Below are 15 crystals that contain bismuth with their mean nearest-neighbour distance and minimum direct gap. The values come from calculations with r2SCAN+SOC, run in the unnamed code. The mean atomic mass is fixed by the formula. It is not an output of the calculations.

```
crystal           structure  mean nearest-neighbour distance (Å)  mean atomic mass (u)  minimum direct gap (eV)
BiF3                  Fm-3m                                2.474                 66.49                     4.04
LiTi2BiO6                R3                                1.930                 40.76                     2.99
Li7BiO6                  R3                                1.927                 25.25                     2.87
SrBi2O6               P-31m                                2.163                 66.84                     2.04
AlBiO3     cubic perovskite                                2.036                 56.79                     1.90
BiO2                   C2/c                                2.111                 80.33                     1.74
KBiO2                  R-3m                                2.522                 70.02                     1.73
RbBiO2                 R-3m                                2.559                 81.61                     1.65
KTi2BiO6              Fm-3m                                2.108                 43.98                     1.53
LiBiO2                 R-3m                                2.366                 61.98                     1.46
KHf2BiO6              Fm-3m                                2.224                 70.11                     0.83
RbBiTe2            P6_3/mmc                                3.309                137.41                     0.82
KZr2BiO6              Fm-3m                                2.241                 52.65                     0.73
Li2NbBiO6              P4/m                                2.070                 41.18                     0.65
Sr3BiN                Pm-3m                                2.827                 97.17                     0.38
```

- The mean nearest-neighbour distance is largest for RbBiTe2 (3.309 Å) and smallest for Li7BiO6 (1.927 Å).
- Crystals with a larger mean nearest-neighbour distance mostly have a higher mean atomic mass too.
- An exception is BiF3. It has a larger mean nearest-neighbour distance than BiO2 (2.474 Å and 2.111 Å), yet a lower mean atomic mass (66.49 u and 80.33 u).
- Along KTi2BiO6 2.108 Å, KZr2BiO6 2.241 Å, KHf2BiO6 2.224 Å, one element is replaced by the next one down its group. The mean nearest-neighbour distance does not move the same way each time.